### Table of volume per atom and density for crystals that contain gallium

We calculate the volume per atom and density of 9 crystals that contain gallium with PBE+rVV10L, using VASP, and collect the results in the table below.

```
crystal      structure  volume per atom (Å³)  density (g/cm³)
GaInTe2           I222                 29.79              6.1
GaSb       zinc blende                 29.54              5.4
Ga3Sb2P           P3m1                 26.43              5.1
GaP        zinc blende                 20.61              4.1
CrGa4            Im-3m                 17.90              6.1
NbGa3           I4/mmm                 15.90              7.9
Ba2TaGaO6       P4/mmm                 13.61              7.6
GaN           wurtzite                 11.65              6.0
NaGaO2          P4/mmm                 10.15              5.1
```

Of all entries, NbGa3 shows the highest density (7.9 g/cm³) and GaP the lowest (4.1 g/cm³). The density goes up and down with no clear dependence on the volume per atom. The density of a crystal is its mean atomic mass over its volume per atom. A factor of 1.6605 converts u per Å³ into g/cm³.